# Calculated density and volume per atom of crystals of space group R3m

The table lists the density and volume per atom of 16 crystals of space group R3m, calculated with PBE+D3(BJ) in VASP. The values of mean atomic mass were taken from the formulas and were not part of the computed results.

```
crystal      mean atomic mass (u)  density (g/cm³)  volume per atom (Å³)
NaAlBrN                     35.97             2.63                22.715
Al2B3PN4                    17.34             3.25                 8.846
AlCuAsBr                    61.34             4.89                20.821
InSb3Se3S3                  81.32             5.50                24.572
GaInTe2                    109.94             5.62                32.470
CdSiN2                      42.13             5.73                12.202
HfMoS4                      67.11             5.87                18.987
ScSb3Te3Se3                102.99             6.10                28.045
BiSbTeS2                   104.49             6.40                27.116
CdGeN2                      53.26             6.46                13.702
AuAsPBr                     95.69             6.60                24.077
CdSnN2                      64.78             6.72                15.996
Mo2TeSe2S                   84.92             7.02                20.080
HfWS4                       81.76             7.13                19.049
WMoSe2S2                    83.64             7.50                18.506
Hg2SeS                     128.05             7.67                27.728
```

The mean atomic mass tended to be higher where the volume per atom was larger, with some exceptions. An exception was NaAlBrN, whose volume per atom of 22.715 Å³ exceeded the 18.506 Å³ of WMoSe2S2, while its mean atomic mass of 35.97 u was lower than the 83.64 u of WMoSe2S2. InSb3Se3S3 and Mo2TeSe2S were also an exception: InSb3Se3S3 had the larger volume per atom (24.572 Å³ against 20.080 Å³), yet its mean atomic mass was lower than that of Mo2TeSe2S (81.32 u against 84.92 u). Grouping the crystals showed that the 5 that contain nitrogen had an average volume per atom of 14.692 Å³, while the remaining ones had an average of 23.768 Å³.